Computed work function and density of states near the Fermi level, films that contain silicon

Calculated values of work function and density of states near the Fermi level follow for 8 films that contain silicon. Method: LDA. Program: CP2K 2026.2. The structures had been relaxed beforehand with PBE.

| crystal | crystal structure | film | work function (eV) | DOS within 0.2 eV of the Fermi level (states/eV per atom) |
|---|---|---|---|---|
| TiSi2(001) | Cmcm | 3.6 Å | 4.51 | 0.758 |
| TiSiGe(110) | F222 | 4.3 Å | 3.98 | 0.556 |
| CoNiSiGe(100) | P2_1 | 9.2 Å | 4.70 | 0.629 |
| TiVSi4(110) | F222 | 6.1 Å | 4.49 | 0.848 |
| CoNiSi4(100) | C2/m | 18.7 Å | 5.04 | 0.215 |
| NiSi(001) | Pnma | 5.6 Å | 4.40 | 0.611 |
| NiSi2(111) | fluorite | 12.6 Å | 4.67 | 0.326 |
| CaAl2Si2(11-20) | P-3m1 | 6.2 Å | 4.29 | 0.282 |

The density of states near the Fermi level ranges from 0.215 states/eV per atom for CoNiSi4(100) to 0.848 states/eV per atom for TiVSi4(110). The density of states near the Fermi level and the work function appear unrelated across this table. Taking the 3 crystals that contain titanium, the density of states near the Fermi level averages 0.721 states/eV per atom, against 0.413 states/eV per atom for the remainder.